**Calculated bulk modulus, transverse speed of sound, Poisson's ratio and minimum optical phonon frequency of crystals that contain cobalt**

The table lists the calculated bulk modulus, transverse speed of sound, Poisson's ratio and minimum optical phonon frequency of 10 crystals that contain cobalt. All values were obtained with EAM in LAMMPS.

```
crystal      structure  bulk modulus (GPa)  transverse speed of sound (km/s)  Poisson's ratio  min. optical phonon at Γ (cm⁻¹)
Ti2Co3Ag          R-3m                 146                              2.65             0.34                              −32
Co3Pt2           P-3m1                 217                              2.07             0.37                               31
Fe2Co2Pd           R3m                 149                              2.32             0.35                               62
Fe3Co3Ni5Pt         Pm                 170                              2.41             0.34                               64
Fe3CoNi5Pt3       Pmm2                 188                              2.05             0.37                               74
CoNiPdPt            Pm                 208                              2.10             0.37                               76
Co3Pd3PtW        P-4m2                 224                              1.90             0.40                               93
FeCo2Pd           Pmm2                 166                              2.23             0.37                              102
CoNiCu2           Imm2                 133                              2.68             0.29                              118
FeCo2Ni         P4/mmm                 161                              2.58             0.34                              202
```

Where the bulk modulus is higher, the transverse speed of sound is mostly lower. Counter to this tendency, the transverse speed of sound of Co3Pt2 (2.07 km/s) is higher than that of Fe3CoNi5Pt3 (2.05 km/s), even though the bulk modulus of Co3Pt2 is higher (217 GPa vs 188 GPa). With 224 GPa, Co3Pd3PtW has the highest bulk modulus of all crystals in the table, whereas the bulk modulus of CoNiCu2 is lowest, at 133 GPa. In the table of phonon frequencies, negative values denote imaginary frequencies, which indicate that the structure is not stable in this form. From calculations of this kind it is not apparent whether all of these crystals can be made. Some of them exist only on paper.